**Data on crystals that contain nitrogen: Young's modulus, longitudinal speed of sound and elastic constant C11**

Listed here are 12 crystals that contain nitrogen with their Young's modulus, longitudinal speed of sound and elastic constant C11, all calculated with PET-MAD-S 1.6 using UPET 0.3.1.

| crystal | structure | Young's modulus (GPa) | longitudinal speed of sound (km/s) | C11 (GPa) |
|---|---|---|---|---|
| Al2GaBN4 | I-42m | 369 | 10.01 | 351.2 |
| YSc4N5 | I4/m | 354 | 9.01 | 382.4 |
| NbN | I4_1md | 517 | 8.46 | 643.9 |
| ZnSiN2 | R3m | 251 | 8.10 | 347.9 |
| Mg4SnN4 | P-43m | 214 | 7.82 | 235.2 |
| TiNb2CN2 | I4/mmm | 325 | 7.64 | 410.1 |
| HfTi2CN2 | I4/mmm | 400 | 7.60 | 452.1 |
| Al2GaAsN2 | I-4m2 | 169 | 7.12 | 196.3 |
| ScAlIn2N4 | P3m1 | 159 | 6.61 | 235.0 |
| TaN | WC type | 519 | 6.06 | 549.1 |
| Al2GaAs2N | P3m1 | 109 | 5.80 | 135.9 |
| Ga3SbPN | P3m1 | 81 | 4.72 | 108.3 |

There is a general tendency for a higher Young's modulus to be accompanied by a higher elastic constant C11. One departure from the tendency involves Al2GaBN4 and TiNb2CN2. Although Al2GaBN4 has the higher Young's modulus of the two, at 369 GPa against 325 GPa, its elastic constant C11 of 351.2 GPa is lower than the 410.1 GPa of TiNb2CN2.